## Calculated values of maximum atomic spin moments for crystals of space group P-3m1

For 9 crystals of space group P-3m1, the maximum atomic spin moments were calculated with LDA, using CP2K 2026.2. The results are collected in the following table. Before these calculations, the structures had been relaxed with a different method, PBE+D3(BJ). The mean atomic mass was derived from the formula of each crystal rather than from the calculations.

```
crystal    max. spin moment of an atom (μB)  mean atomic mass (u)
MnO2                                   3.03                  29.0
VSn2S6                                 1.39                  53.4
V2Se2S                                 2.26                  58.4
VSnS4                                  1.32                  49.6
VSnSe4                                 1.55                  80.9
VTeSe                                  1.04                  85.8
TiVS4                                  0.55                  37.8
VSn3S8                                 1.20                  55.3
Mn2Sb2Te5                              4.58                 110.2
```

Between the maximum atomic spin moment and the mean atomic mass, no clear relation could be made out for these crystals.